Elemental crystals compared by mean nearest-neighbour distance and density of states near the Fermi level

Here we look at 6 elemental crystals. For each one, the mean nearest-neighbour distance and density of states near the Fermi level were computed with r2SCAN+SOC, using VASP, and the results are collected in the table.

```
crystal   mean nearest-neighbour distance (Å)  DOS within 0.2 eV of the Fermi level (states/eV per atom)
W (bcc)                                2.7339                                                      0.363
Lu (hcp)                               3.3987                                                      1.682
Au (fcc)                               2.9110                                                      0.280
Zr (hcp)                               3.1896                                                      0.840
Sb (bcc)                               3.2690                                                      0.596
Cu (fcc)                               2.5323                                                      0.283
```

A crystal with a larger mean nearest-neighbour distance will, more often than not, also have a higher density of states near the Fermi level. Au and W run against this tendency. Au has the larger mean nearest-neighbour distance of the two (2.9110 Å and 2.7339 Å), while its density of states near the Fermi level is lower (0.280 states/eV per atom and 0.363 states/eV per atom). Scanning the mean nearest-neighbour distance column, you will find the largest value for Lu, at 3.3987 Å, and the smallest for Cu, at 2.5323 Å.